Results for films that contain indium: minimum direct gap, electron affinity and ionisation energy

Listed below are 7 films that contain indium with their minimum direct gap, electron affinity and ionisation energy, as obtained from PBEsol+D3(BJ) calculations in Quantum ESPRESSO. The crystal structures used here had been relaxed beforehand with PBEsol.

```
crystal           crystal structure                     film  minimum direct gap (eV)  electron affinity (eV)  ionisation energy (eV)
InSb(110)                         –   9 Å, Sb at the surface                      0.8                    3.86                     4.5
In2SbAs(110)                      –   9 Å, As at the surface                      0.6                    4.10                     4.7
Ga3In3SbAs5(100)                  –  12 Å, Sb at the surface                      0.9                    3.97                     4.9
GaInAs2(100)                      –  12 Å, As at the surface                      0.9                    4.11                     5.0
Ga2InN3(100)                 Cmc2_1                    9.9 Å                      1.3                    4.88                     6.1
InHO2(100)                   Pmn2_1                    9.9 Å                      1.7                    4.87                     6.5
In2O3(0001)                    R-3c                    7.3 Å                      1.6                    5.11                     6.7
```

Of all entries, InHO2(100) has the largest minimum direct gap, at 1.7 eV, and In2SbAs(110) the smallest, at 0.6 eV. A tendency is seen for the minimum direct gap to be larger where the ionisation energy is higher. Against this tendency, the minimum direct gap of In2SbAs(110) (0.6 eV) is smaller than that of InSb(110) (0.8 eV), even though the ionisation energy of In2SbAs(110) (4.7 eV) is higher than that of InSb(110) (4.5 eV). Of the crystals listed, 3 contain antimony. Their mean minimum direct gap is 0.8 eV, against 1.4 eV for the remaining entries.